Here we turn to 12 crystals of space group P-3m1. Their density and volume per atom, as calculated with r2SCAN+rVV10 in the unnamed plane-wave code, are listed in the table that follows. Unlike the other columns, the mean atomic mass is not calculated but simply read off from the formula.

\begin{tabular}{lrrr}
\hline
crystal & density (g/cm³) & volume per atom (Å³) & mean atomic mass (u) \\
\hline
AuRhSn2 & 11.0 & 20.367 & 134.3 \\
GaNi9Ge2 & 9.4 & 10.932 & 61.9 \\
PtSnSe4 & 7.3 & 23.830 & 104.9 \\
Sr3Ta2NbO9 & 7.3 & 13.046 & 57.4 \\
HfIn2CdO4 & 7.0 & 17.236 & 73.1 \\
Hf3SnSe8 & 6.9 & 25.668 & 107.2 \\
Y2O3 & 5.6 & 13.409 & 45.2 \\
NbSnSe2S2 & 5.3 & 22.528 & 72.3 \\
HfSn3S8 & 4.8 & 23.030 & 65.9 \\
InBN2 & 4.7 & 13.702 & 38.4 \\
FeH2O2 & 3.7 & 8.086 & 18.0 \\
MgH2O2 & 2.5 & 7.844 & 11.7 \\
\hline
\end{tabular}

In most cases, a crystal with a larger volume per atom also has a higher mean atomic mass, though this should be read as a tendency rather than a strict rule. The tendency does not hold for InBN2 and GaNi9Ge2. With a larger volume per atom (13.702 Å³ against 10.932 Å³), InBN2 still has a lower mean atomic mass (38.4 u against 61.9 u). If we separate out the 5 crystals that contain tin, their mean volume per atom comes to 23.085 Å³, compared with 12.036 Å³ for the others. The volume per atom ranges from 7.844 Å³ for MgH2O2 up to 25.668 Å³ for Hf3SnSe8.